For 9 films that contain bromine, the electron affinity, surface energy and minimum direct gap given below were calculated at the PBE level using VASP.

```
crystal         crystal structure    film  electron affinity (eV)  surface energy (J/m²)  minimum direct gap (eV)
K2BrCl(110)                P4/mmm   9.8 Å                    1.51                   0.10                     4.57
LiAg3Br4(010)                C2/m   6.1 Å                    4.17                   0.23                     1.45
Cs2BrCl(10-10)               R-3m   4.4 Å                    1.82                   0.17                     3.33
BaYbPBr(11-20)                R3m   4.4 Å                    2.11                   0.48                     1.29
ZnCdBrN(11-20)                R3m   6.9 Å                    4.67                  -0.13                     0.61
CsAuBr3(100)               I4/mmm  11.9 Å                    5.26                   0.08                     0.93
Cd3Br4F2(100)              I4/mmm   4.1 Å                    4.97                   0.17                     1.54
NaAg4Br5(100)                C2/m  12.0 Å                    5.27                   0.14                     0.82
Cu3I2Br(100)                 Imm2   4.2 Å                    2.89                   0.05                     1.79
```

For these crystals, electron affinity and surface energy vary largely independently of one another. Of all entries, the surface energy is highest for BaYbPBr(11-20), at 0.48 J/m², and lowest for ZnCdBrN(11-20), at -0.13 J/m².